Table of volume per atom, density and minimum direct gap for crystals of space group I4_1/a

The volume per atom, density and minimum direct gap of 13 crystals of space group I4_1/a are given below. These values come from calculations with PBE in VASP. The mean atomic masses require no calculation. They are taken from the formulas.

| crystal | volume per atom (Å³) | density (g/cm³) | minimum direct gap (eV) | mean atomic mass (u) |
|---|---|---|---|---|
| TaBiSe4 | 28.3 | 6.9 | 0.527 | 118 |
| Li4AsH | 15.1 | 1.9 | 1.413 | 17 |
| NaIO4 | 15.0 | 3.9 | 1.913 | 36 |
| BiSbO4 | 14.1 | 7.8 | 2.260 | 66 |
| KIO4 | 18.6 | 3.4 | 2.368 | 38 |
| BiAsO4 | 13.2 | 7.3 | 2.898 | 58 |
| HfSnO4 | 11.6 | 8.6 | 2.929 | 60 |
| CaMoO4 | 13.5 | 4.1 | 3.376 | 33 |
| ScNbO4 | 11.2 | 5.0 | 3.572 | 34 |
| YNbO4 | 12.7 | 5.4 | 3.996 | 41 |
| ScTaO4 | 11.2 | 7.2 | 4.035 | 48 |
| LaNbO4 | 14.4 | 5.7 | 4.221 | 49 |
| HfSiO4 | 9.9 | 7.6 | 4.989 | 45 |

The minimum direct gap ranges from 0.527 eV for TaBiSe4 to 4.989 eV for HfSiO4. So HfSiO4 has the largest value, and TaBiSe4 has the smallest. Compare any two crystals in the table. In most cases, the one with the larger minimum direct gap has the smaller volume per atom. An exception to the trend: LaNbO4 has a larger minimum direct gap than HfSnO4 (4.221 eV against 2.929 eV), but a larger volume per atom (14.4 Å³ against 11.6 Å³).